### Calculated lattice parameter a and Debye temperature of crystals of space group P6_3/mmc that contain phosphorus

The table lists the lattice parameter a and Debye temperature of 8 crystals of space group P6_3/mmc that contain phosphorus, as calculated with PBEsol in the unnamed plane-wave code.

```
crystal	a (Å)	elastic Debye temperature (K)
Ca3BPO3	5.03	541
Sr3BPO3	5.23	398
MgCuP	3.89	362
Hf2AsP	3.68	358
Li2AuP	4.23	297
Ba3BPO3	5.47	296
SrPdP	4.09	293
Pb3BPO3	5.25	217
```

The highest Debye temperature in the table is found for Ca3BPO3 (541 K), the lowest for Pb3BPO3 (217 K). The lattice parameter a shows no clear dependence on the Debye temperature among these crystals.